For 12 crystals of space group P-4m2, the minimum direct gap, density and effective hole mass were calculated with PBEsol using the unnamed plane-wave code, and the results are collected in the following table.

| crystal | minimum direct gap (eV) | density (g/cm³) | hole mass (mₑ) |
|---|---|---|---|
| Sc3AgAs2Se2 | 1.4 | 4.2 | 0.92 |
| Al3CuAs2Se2 | 0.9 | 4.3 | 0.35 |
| CaZnO2 | 1.9 | 4.4 | 3.14 |
| Cd6SeS5 | 0.9 | 5.0 | 0.26 |
| ScNbO4 | 2.2 | 5.4 | 1.34 |
| Ba2CdSe2F2 | 1.9 | 5.7 | 0.76 |
| GeSn3O8 | 1.6 | 5.9 | 2.55 |
| LaNbO4 | 2.1 | 6.6 | 6.90 |
| NbInO4 | 2.3 | 6.7 | 1.64 |
| YTaO4 | 2.8 | 8.2 | 1.34 |
| NbBiO4 | 0.8 | 8.3 | 0.75 |
| ZrTiCo2Bi2 | 1.0 | 10.1 | 1.14 |

Sorting the crystals by effective hole mass reveals no consistent pattern in their density.